### Tabulated formation energy, mean nearest-neighbour distance and density for crystals that contain yttrium

Collected below are the formation energy, mean nearest-neighbour distance and density of 9 crystals that contain yttrium, obtained from SevenNet-0 calculations carried out with SevenNet. Strictly speaking, the mean atomic mass is not an outcome of the calculations but a consequence of the composition given by the formula.

```json
[
  {"crystal": "LiY3Cd2Pd2", "structure": "R-3m", "formation energy (eV/atom)": -0.37, "mean nearest-neighbour distance (Å)": 2.8782, "mean atomic mass (u)": 89, "density (g/cm³)": 6.139},
  {"crystal": "YBiO3", "structure": "P-3m1", "formation energy (eV/atom)": -2.35, "mean nearest-neighbour distance (Å)": 2.3459, "mean atomic mass (u)": 69, "density (g/cm³)": 7.755},
  {"crystal": "Ce2LuYO6", "structure": "P3m1", "formation energy (eV/atom)": -3.43, "mean nearest-neighbour distance (Å)": 2.3022, "mean atomic mass (u)": 64, "density (g/cm³)": 7.380},
  {"crystal": "LuYO3", "structure": "I4/mcm", "formation energy (eV/atom)": -3.30, "mean nearest-neighbour distance (Å)": 2.1884, "mean atomic mass (u)": 62, "density (g/cm³)": 7.451},
  {"crystal": "Ba2YCu3O7", "structure": "Pmmm", "formation energy (eV/atom)": -1.85, "mean nearest-neighbour distance (Å)": 2.0986, "mean atomic mass (u)": 51, "density (g/cm³)": 6.199},
  {"crystal": "Y3TaO7", "structure": "Cmcm", "formation energy (eV/atom)": -3.43, "mean nearest-neighbour distance (Å)": 2.1089, "mean atomic mass (u)": 51, "density (g/cm³)": 6.240},
  {"crystal": "SrYCuAgO5", "structure": "P4mm", "formation energy (eV/atom)": -1.71, "mean nearest-neighbour distance (Å)": 2.1502, "mean atomic mass (u)": 48, "density (g/cm³)": 5.688},
  {"crystal": "Y2Si2O7", "structure": "P2_1/c", "formation energy (eV/atom)": -3.26, "mean nearest-neighbour distance (Å)": 1.7567, "mean atomic mass (u)": 31, "density (g/cm³)": 3.928},
  {"crystal": "YScB2N4", "structure": "Cm", "formation energy (eV/atom)": -1.06, "mean nearest-neighbour distance (Å)": 1.6595, "mean atomic mass (u)": 26, "density (g/cm³)": 3.572}
]
```

Crystals with a higher mean atomic mass tend to have a higher density as well. A comparison of LiY3Cd2Pd2 with LuYO3 runs the other way. With 89 u against 62 u, the mean atomic mass of LiY3Cd2Pd2 is higher, while its density, 6.139 g/cm³ against 7.451 g/cm³, is lower. Although the atoms of LiY3Cd2Pd2 are heavier on average than those of LuYO3, LiY3Cd2Pd2 has the lower density. Each atom takes up more room, 24.1 Å³ against 13.9 Å³. Density being mean atomic mass divided by volume per atom, this difference in volume decides the matter. At the upper end of the density values stands YBiO3 with 7.755 g/cm³. The lower end is held by YScB2N4, with 3.572 g/cm³.